Crystals of space group P4/nmm that contain tellurium: elastic constant C44 and elastic constant C12

9 crystals of space group P4/nmm that contain tellurium. Columns: elastic constant C44 and elastic constant C12. Values calculated with PBEsol, run in the unnamed plane-wave code.

| crystal | C44 (GPa) | C12 (GPa) |
|---|---|---|
| ThTeO | 77.27 | 81 |
| ThInTe | 35.70 | 81 |
| ThSbTe | 35.20 | 76 |
| La2SbTe3 | 28.11 | 57 |
| ThBiTe | 27.98 | 80 |
| Na2Ag2TeSe | 13.25 | 13 |
| BaCuTe2 | 13.22 | 47 |
| NaAgTe | 11.24 | 11 |
| KAgTe | 9.01 | 8 |

The highest elastic constant C44 belongs to ThTeO (77.27 GPa) and the lowest to KAgTe (9.01 GPa). In most rows a higher elastic constant C44 goes with a higher elastic constant C12.

ThSbTe vs ThBiTe: the elastic constant C44 of ThSbTe is higher (35.20 GPa vs 27.98 GPa), its elastic constant C12 lower (76 GPa vs 80 GPa). Contrary to the trend. Elastic constant C44 is almost the same for Na2Ag2TeSe and BaCuTe2, 13.25 GPa and 13.22 GPa. Elastic constant C12 differs clearly: 13 GPa and 47 GPa. Crystals that contain thorium: 4, mean elastic constant C44 44.04 GPa. All others: mean 14.97 GPa.